# Table of band gaps for crystals of space group P4_2/mnm

SIESTA calculations at the PBE level provide the band gaps listed here for 12 crystals of space group P4_2/mnm. No calculation is involved in the mean atomic mass, which is taken from the formula.

```
crystal   mean atomic mass (u)  band gap (eV)
MnF2                        31           2.53
FeF2                        31           0.32
Li2TiF6                     20           4.41
Ga3Co                       67           0.00
MgO                         20           3.31
SnO2                        50           0.20
Nb2NiSe6                    80           0.00
Ta                         181           0.00
NiF2                        32           1.23
Nb2ZnSe6                    81           0.00
SiO2                        20           4.78
GeO2                        35           0.56
```

In most cases, the crystals whose band gap is larger have a lower mean atomic mass. Against the tendency, NiF2 has a larger band gap than FeF2 (1.23 eV against 0.32 eV) and still a mean atomic mass that is higher, 32 u against 31 u.